The Fermi velocity and density of states near the Fermi level of 8 crystals that contain nitrogen were calculated with LAK in VASP and are tabulated below. Structures had previously been relaxed with PBEsol. Mean atomic masses derive from the formulas, not from the calculations.

| crystal | mean Fermi velocity (×10⁵ m/s) | DOS within 0.2 eV of the Fermi level (states/eV per atom) | mean atomic mass (u) |
|---|---|---|---|
| DyYN2 (P4/mmm) | 0.801 | 1.135 | 69.9 |
| MoN (rock salt) | 6.072 | 0.815 | 55.0 |
| Fe2NF (R-3m) | 2.956 | 0.567 | 36.2 |
| TiMoN2 (P4/mmm) | 5.444 | 0.550 | 43.0 |
| CdSnAsN (R3m) | 4.176 | 0.402 | 80.0 |
| HfN (zinc blende) | 8.015 | 0.289 | 96.2 |
| HfWN2 (P-6m2) | 2.678 | 0.237 | 97.6 |
| TaN (NiAs type) | 5.258 | 0.232 | 97.5 |

Of the crystals listed, DyYN2 has the highest density of states near the Fermi level (1.135 states/eV per atom) and TaN the lowest density of states near the Fermi level (0.232 states/eV per atom). A higher mean atomic mass tends to go with a lower density of states near the Fermi level. The tendency does not hold for DyYN2 and Fe2NF: the mean atomic mass of DyYN2 is higher (69.9 u against 36.2 u), while its density of states near the Fermi level is higher (1.135 states/eV per atom against 0.567 states/eV per atom).